Electron affinity, surface energy, minimum direct gap and ionisation energy computed for a set of films with (11-20) faces that contain selenium

Below are the calculated electron affinity, surface energy, minimum direct gap and ionisation energy of 11 films with (11-20) faces that contain selenium. The calculations used PBEsol as implemented in Quantum ESPRESSO.

| crystal | crystal structure | film | electron affinity (eV) | surface energy (J/m²) | minimum direct gap (eV) | ionisation energy (eV) |
|---|---|---|---|---|---|---|
| Pb5TeSe2S2(11-20) | R-3m | 8.6 Å | 3.6 | 0.35 | 1.1 | 4.723 |
| Zn2SeS(11-20) | R3m | 7.8 Å | 3.7 | 0.43 | 2.2 | 5.869 |
| ZnHgSe2(11-20) | P3m1 | 6.2 Å | 4.2 | 0.23 | 1.5 | 5.711 |
| Cd3Se2S(11-20) | P-3m1 | 3.9 Å | 4.3 | 0.43 | 0.9 | 5.247 |
| ZnCd4Te4Se(11-20) | R3m | 6.7 Å | 3.8 | 0.29 | 1.5 | 5.312 |
| YHSe(11-20) | P-6m2 | 5.7 Å | 3.2 | 1.30 | 1.2 | 4.346 |
| InCuSeS(11-20) | P3m1 | 4.0 Å | 4.0 | 0.31 | 1.1 | 5.109 |
| CdHg4Te4Se(11-20) | R3m | 4.6 Å | 3.8 | 0.15 | 1.3 | 5.113 |
| Zn3Hg2SeS4(11-20) | R3m | 7.9 Å | 4.4 | 0.29 | 1.6 | 5.936 |
| Sn2TeSe(11-20) | R-3m | 4.3 Å | 3.7 | 0.26 | 1.1 | 4.771 |
| MgZnSe2(11-20) | R3m | 12.2 Å | 3.9 | 0.43 | 2.1 | 5.928 |

As a rule, though not without exceptions, the ionisation energy is higher for crystals whose electron affinity is larger. A departure from this pattern is seen for InCuSeS(11-20) and Zn2SeS(11-20). Their electron affinities are 4.0 eV and 3.7 eV, so InCuSeS(11-20) has the larger electron affinity, but the ionisation energies are 5.109 eV and 5.869 eV, so the ionisation energy of InCuSeS(11-20) is lower. Averaged over the 3 crystals that contain mercury, the electron affinity is 4.1 eV, while the remaining crystals average 3.8 eV. Of all the entries, Zn3Hg2SeS4(11-20) reaches the largest electron affinity and YHSe(11-20) the smallest, with 4.4 eV and 3.2 eV respectively.